### Minimum direct gaps across crystals that contain sulfur

Here are the minimum direct gaps of 15 crystals that contain sulfur, as obtained from LDA calculations with Quantum ESPRESSO 7.5. The crystal structures were relaxed with PBE beforehand, and these calculations use those geometries. Unlike the other columns, the mean atomic mass comes from the formula, not from the calculations.

| crystal | mean atomic mass (u) | minimum direct gap (eV) |
|---|---|---|
| Pb2SeS (R-3m) | 131.4 | 0.3 |
| Ge5Te3SeS (Cm) | 85.7 | 0.6 |
| Cd4HgS5 (I-4m2) | 81.1 | 0.4 |
| Zn8Te3Se3S2 (Pm) | 75.4 | 0.3 |
| Sn4SeS7 (R3m) | 64.9 | 0.8 |
| ZnCd2S3 (P3m1) | 64.4 | 0.9 |
| Sc4CdAs4S (R3m) | 62.4 | 1.3 |
| Zn2SeS (P3m1) | 60.4 | 1.2 |
| Sr2SCl2 (Ibam) | 55.6 | 2.8 |
| YCuS2 (I-42d) | 54.1 | 1.6 |
| CaZnCdS3 (P3m1) | 52.3 | 1.3 |
| GaCuS2 (I-42d) | 49.3 | 0.4 |
| Zn3Be3Se2S4 (Cm) | 42.4 | 2.6 |
| AlCuS2 (I-42d) | 38.7 | 1.5 |
| Li4SeS (R-3m) | 23.1 | 3.4 |

- The minimum direct gap and the mean atomic mass tend to move in opposite directions in this table.
- Compare Sc4CdAs4S with GaCuS2: at 1.3 eV against 0.4 eV, the minimum direct gap of Sc4CdAs4S is larger, while its mean atomic mass of 62.4 u is higher than the 49.3 u of GaCuS2.
- Sr2SCl2 and AlCuS2 are another exception: Sr2SCl2 has the larger minimum direct gap (2.8 eV against 1.5 eV), yet its mean atomic mass is higher, at 55.6 u compared with 38.7 u for AlCuS2.